## Calculated maximum atomic spin moment and maximum gap near the Fermi level of point defects in crystals that contain niobium

The table below lists maximum atomic spin moment and maximum gap near the Fermi level for 10 point defects in crystals that contain niobium, all calculated with PBE in CP2K 2026.2. Relaxed structures served as input, obtained beforehand with r2SCAN.

<table>
<tr><th>crystal</th><th>crystal structure</th><th>defect</th><th>max. spin moment of an atom (μB)</th><th>max. gap near the Fermi level (eV)</th></tr>
<tr><td>Li4Nb3Mn3Te2O16</td><td>Cm</td><td>Li vacancy (site 2 of 4), cell of 27 atoms</td><td>4.93</td><td>0.233</td></tr>
<tr><td>Li2TaNbO6</td><td>R3</td><td>Li-on-Ta antisite, cell of 40 atoms</td><td>1.05</td><td>2.309</td></tr>
<tr><td>NbAlO4</td><td>Pbcn</td><td>N-doped, cell of 48 atoms</td><td>0.88</td><td>1.169</td></tr>
<tr><td>K3TaNb2O9</td><td>Cm</td><td>11.1% N</td><td>0.87</td><td>0.737</td></tr>
<tr><td>YNbO4</td><td>P2/c</td><td>Y vacancy, cell of 23 atoms</td><td>0.57</td><td>2.446</td></tr>
<tr><td>TaNb3Al4O16</td><td>Immm</td><td>Ge-doped, cell of 24 atoms</td><td>0.49</td><td>0.902</td></tr>
<tr><td>LaYNb2O8</td><td>C2</td><td>Nb vacancy (site 2 of 2), cell of 23 atoms</td><td>0.40</td><td>2.436</td></tr>
<tr><td>KNbO3</td><td>Amm2</td><td>Nb vacancy, cell of 29 atoms</td><td>0.34</td><td>1.495</td></tr>
<tr><td>LaNbO4</td><td>I4_1/a</td><td>Ca-doped, cell of 24 atoms</td><td>0.11</td><td>4.158</td></tr>
<tr><td>TaNbO5</td><td>P1</td><td>Ti-doped, cell of 42 atoms</td><td>0.10</td><td>2.654</td></tr>
</table>

Of the crystals listed, Ca-doped LaNbO4 has the largest maximum gap near the Fermi level, 4.158 eV, and the Li vacancy in Li4Nb3Mn3Te2O16 the smallest, 0.233 eV. A larger maximum atomic spin moment goes, on the whole, with a smaller maximum gap near the Fermi level. The Li-on-Ta antisite in Li2TaNbO6 runs against this tendency: its maximum atomic spin moment of 1.05 μB is larger than that of Ge-doped TaNb3Al4O16 (0.49 μB), yet its maximum gap near the Fermi level, 2.309 eV, is larger than the 0.902 eV of Ge-doped TaNb3Al4O16. Another exception is formed by the Y vacancy in YNbO4 and the Nb vacancy in KNbO3, since the Y vacancy in YNbO4 combines the larger maximum atomic spin moment (0.57 μB, versus 0.34 μB for the Nb vacancy in KNbO3) with a maximum gap near the Fermi level that is larger (2.446 eV, versus 1.495 eV).